The following table holds calculated gap between filled and empty levels and defect formation energy for 9 point defects in crystals that contain oxygen. VASP 6.6.1 was used with r2SCAN for all of them.

| crystal | crystal structure | defect | gap between filled and empty levels (eV) | defect formation energy (eV) |
|---|---|---|---|---|
| Na3LiAl4O8 | C2 | Na vacancy (site 2 of 2), cell of 31 atoms | 0.0 | 4.678 |
| K4Br2O | I4/mmm | K vacancy (14-fold site), cell of 34 atoms | 0.0 | 2.144 |
| K3TaO8 | I-42m | K vacancy (4-fold site), cell of 23 atoms | 0.0 | 4.643 |
| Ti3O | P-31c | Ti vacancy, cell of 47 atoms | 0.0 | 2.963 |
| MgV2O6 | C2/m | O vacancy (3-fold site), cell of 26 atoms | 0.4 | 4.466 |
| Si3SnO8 | C2 | Si vacancy (site 1 of 2), cell of 23 atoms | 1.2 | 16.619 |
| ScGaSiGeO7 | P1 | O vacancy (site 5 of 7), cell of 32 atoms | 4.0 | 3.966 |
| Si3GeO8 | P2/m | Si-on-Ge antisite, cell of 48 atoms | 5.0 | -3.338 |
| CaSO4 | Cmcm | O vacancy (site 1 of 2), cell of 47 atoms | 6.1 | 3.248 |

Compare the gap between filled and empty levels with the defect formation energy. No clear pattern appears. Take the 3 crystals that contain silicon. Their gaps between filled and empty levels average 3.4 eV. The remaining crystals average 1.1 eV. Defects are treated as neutral. The reference for exchanged atoms is the pure elements.